**Computed volume per atom and formation energy for a set of crystals that contain platinum**

Here we look at 7 crystals that contain platinum. Their volume per atom and formation energy, as listed below, are results of calculations with PBEsol, performed in the unnamed code. The column of mean atomic masses requires no calculation of this kind, since it is determined by the formula alone.

\begin{tabular}{lrrrr}
\hline
crystal & structure & volume per atom (Å³) & formation energy (eV/atom) & mean atomic mass (u) \\
\hline
AgPtMo6 & Pm-3 & 15.3 & 0.11 & 109.8 \\
TiAgPtRu & F-43m & 15.0 & -0.20 & 113.0 \\
Ga2Pd3PtGe2 & Pm & 15.6 & -0.59 & 99.9 \\
TiPtRuSi2 & I-4m2 & 14.9 & -0.67 & 80.0 \\
HfPtSi2 & Pmn2\_1 & 15.2 & -0.70 & 107.4 \\
ZnCoPt2O4 & P2/m & 10.6 & -0.88 & 72.3 \\
ZrPt3 & P6\_3/mmc & 16.0 & -1.05 & 169.1 \\
\hline
\end{tabular}

Among these crystals, the volume per atom is largest for ZrPt3 and smallest for ZnCoPt2O4, with values of 16.0 Å³ and 10.6 Å³ respectively. The table suggests a connection between volume per atom and mean atomic mass. Crystals with a larger volume per atom usually show a higher mean atomic mass as well. The trend does not hold for Ga2Pd3PtGe2 and TiAgPtRu. Although the volume per atom of Ga2Pd3PtGe2 is larger (15.6 Å³ compared with 15.0 Å³), its mean atomic mass of 99.9 u is lower than the 113.0 u of TiAgPtRu.

These results do not settle whether each crystal can be made in practice. Some of the crystals considered here exist only on paper.